### Calculated formation energy, maximum zone-centre phonon frequency without LO shift and mean nearest-neighbour distance of crystals of space group I4_1/amd

The formation energy, maximum zone-centre phonon frequency without LO shift and mean nearest-neighbour distance given below for 9 crystals of space group I4_1/amd were obtained from MACE-MPA-0 calculations performed with MACE.

```
crystal  formation energy (eV/atom)  max. phonon at Γ, no LO shift (cm⁻¹)  mean nearest-neighbour distance (Å)
HfO2                        -3.7289                                 568.1                                2.072
BaLi2O2                     -2.0055                                 734.2                                2.003
YScN2                       -1.7917                                 482.5                                2.298
BaAu2O2                     -1.2100                                 497.5                                2.173
ScAgSe2                     -1.0509                                 162.1                                2.740
HfSiS4                      -0.9692                                 521.3                                2.211
Al2Ir                       -0.5939                                 342.6                                2.598
Ag2PbO2                     -0.5151                                 522.8                                2.166
Li4PbN2                     -0.1648                                 751.4                                2.058
```

The values of mean nearest-neighbour distance span the interval between 2.003 Å, for BaLi2O2, and 2.740 Å, for ScAgSe2. The mean nearest-neighbour distance and the maximum zone-centre phonon frequency without LO shift are inversely correlated in this set: a larger mean nearest-neighbour distance is mostly accompanied by a lower maximum zone-centre phonon frequency without LO shift. A comparison of HfSiS4 and BaAu2O2 runs against this tendency. HfSiS4 has the larger mean nearest-neighbour distance of the two (2.211 Å against 2.173 Å), while its maximum zone-centre phonon frequency without LO shift (521.3 cm⁻¹) is higher than that of BaAu2O2 (497.5 cm⁻¹).